# Band gaps across crystals that contain carbon, calculated values

I ran HSE06@PBE calculations in GPAW for 12 crystals that contain carbon and collected their band gaps in the table below. The crystal structures were relaxed beforehand with PBEsol. Mean atomic mass is fixed by the formula, so it is not a result of these calculations.

| crystal | structure | mean atomic mass (u) | band gap (eV) |
|---|---|---|---|
| K2PtC2 | P-3m1 | 59.5 | 1.634 |
| NbGaC2 | P6_3mc | 46.7 | 0.990 |
| LaCN2Cl | P2_1/m | 42.9 | 5.333 |
| BaCO3 | P6_3/mmc | 39.5 | 5.843 |
| Al5Ga5C6N2 | P3m1 | 32.4 | 1.639 |
| Al5Ga3C2O8 | P1 | 27.6 | 4.779 |
| Na2SiSnCO7 | P2_1/m | 26.4 | 5.151 |
| ZnCN2 | I-42d | 26.4 | 4.877 |
| Si2CN4 | P2_1/m | 17.7 | 3.621 |
| SiCO4 | P1 | 17.3 | 8.339 |
| B2CS | R3m | 16.4 | 1.845 |
| Be2C | antifluorite | 10.0 | 1.917 |

No crystal in the table exceeds SiCO4 in band gap (8.339 eV), and none falls below NbGaC2 (0.990 eV). Knowing the band gap of a crystal in this set tells me little about its mean atomic mass.